# Band gap and effective hole mass for a set of crystals of two elements

The table below lists the band gap and effective hole mass of 11 crystals of two elements, as calculated with LDA in SIESTA 5.4.2. The geometries were taken from an earlier relaxation with PBEsol.

| crystal | structure | band gap (eV) | hole mass (mₑ) |
|---|---|---|---|
| Si3Ge2 | R3m | 0.37 | 0.139 |
| Si7Ge3 | R3m | 0.31 | 0.161 |
| Si9Ge | Cm | 0.47 | 0.204 |
| Y2Se3 | P-3m1 | 1.01 | 0.256 |
| GaN | wurtzite | 2.05 | 0.408 |
| Li2Te | antifluorite | 2.76 | 0.457 |
| AlN | wurtzite | 4.40 | 0.651 |
| PbF2 | Pnma | 4.16 | 1.661 |
| SiO2 | P4_32_12 | 5.53 | 1.868 |
| SrF2 | Pnma | 7.00 | 2.086 |
| BaF2 | Pnma | 6.88 | 2.304 |

BaF2 is found to have the largest effective hole mass in the table (2.304 mₑ), while Si3Ge2 has the smallest (0.139 mₑ). As a rule, the crystals with the larger band gap are also those with the larger effective hole mass. Si3Ge2 and Si7Ge3 run against this tendency. Although Si3Ge2 has the larger band gap (0.37 eV, compared with 0.31 eV for Si7Ge3), its effective hole mass of 0.139 mₑ is smaller than the 0.161 mₑ of Si7Ge3. A mean effective hole mass of 2.017 mₑ is found for the 3 crystals that contain fluorine, compared with 0.518 mₑ for the rest. Measured band gaps are usually larger than those calculated with LDA.